## Calculated band gap, effective electron mass, effective hole mass and lattice parameter a for crystals of space group Fm-3m that contain chlorine

The table lists 7 crystals of space group Fm-3m that contain chlorine with their band gap, effective electron mass, effective hole mass and lattice parameter a. All values were calculated with PBEsol in VASP.

| crystal | band gap (eV) | electron mass (mₑ) | hole mass (mₑ) | a (Å) |
|---|---|---|---|---|
| Cs2ReCl6 | 0.923 | 1.70 | 2.5 | 10.2129 |
| K3PCl6 | 2.917 | 0.60 | 1.4 | 10.5509 |
| Ag6HgCl8 | 0.755 | 0.29 | 0.7 | 10.8946 |
| Rb2CuSbCl6 | 0.552 | 0.36 | 0.4 | 10.1852 |
| Cs2TlBiCl6 | 1.754 | 0.27 | 0.2 | 11.3005 |
| Rb2TlBiCl6 | 1.732 | 0.27 | 0.2 | 11.2686 |
| K2TlBiCl6 | 1.709 | 0.27 | 0.2 | 11.2464 |

Of all entries, Cs2TlBiCl6 has the largest lattice parameter a (11.3005 Å). At the other end stands Rb2CuSbCl6, with 10.1852 Å. Crystals with a larger lattice parameter a tend to have a smaller effective electron mass. The rule is not strict. Cs2ReCl6 is an exception. Its lattice parameter a is larger than that of Rb2CuSbCl6 (10.2129 Å against 10.1852 Å). Yet its effective electron mass, 1.70 mₑ, is larger than that of Rb2CuSbCl6, 0.36 mₑ. Going down the group in the series K2TlBiCl6 11.2464 Å, Rb2TlBiCl6 11.2686 Å, Cs2TlBiCl6 11.3005 Å, the lattice parameter a rises steadily.